Calculated density and volume per atom for a set of crystals that contain mercury

VASP calculations with PBE give the density and volume per atom of the 12 crystals that contain mercury listed here. Mean atomic masses are taken from the formulas rather than computed.

| crystal | structure | mean atomic mass (u) | density (g/cm³) | volume per atom (Å³) |
|---|---|---|---|---|
| BaHgI4 | P2/m | 140.92 | 4.6 | 50.8 |
| SrHgI3 | P6_3/mmc | 133.78 | 5.2 | 42.7 |
| CdHgS2 | P-4m2 | 94.28 | 5.9 | 26.4 |
| Cd3HgTe4 | I-42m | 131.03 | 6.0 | 36.4 |
| InHgSe | P4/mmm | 131.46 | 6.4 | 34.0 |
| Cd3HgTe4 | P4/mmm | 131.03 | 7.5 | 28.9 |
| Hg2O | Cmcm | 139.06 | 8.3 | 27.7 |
| HgPbH4 | F-43m | 68.64 | 8.7 | 13.1 |
| HoHgF4 | F-43m | 73.59 | 9.2 | 13.3 |
| TiHg2 | fluorite | 149.68 | 10.7 | 23.2 |
| Hg2O | Pnnm | 139.06 | 11.9 | 19.5 |
| MnHg | P4/mmm | 127.76 | 13.5 | 15.7 |

A higher density tends to go with a smaller volume per atom. Hg2O (Pnnm) and HgPbH4 run against this trend. The density of Hg2O (Pnnm) is higher (11.9 g/cm³ against 8.7 g/cm³), but its volume per atom is larger (19.5 Å³ against 13.1 Å³). Hg2O (Pnnm) is denser than HgPbH4 despite its larger volume per atom, because its mean atomic mass is higher (139.06 u against 68.64 u). The density ranges from 4.6 g/cm³ for BaHgI4 to 13.5 g/cm³ for MnHg.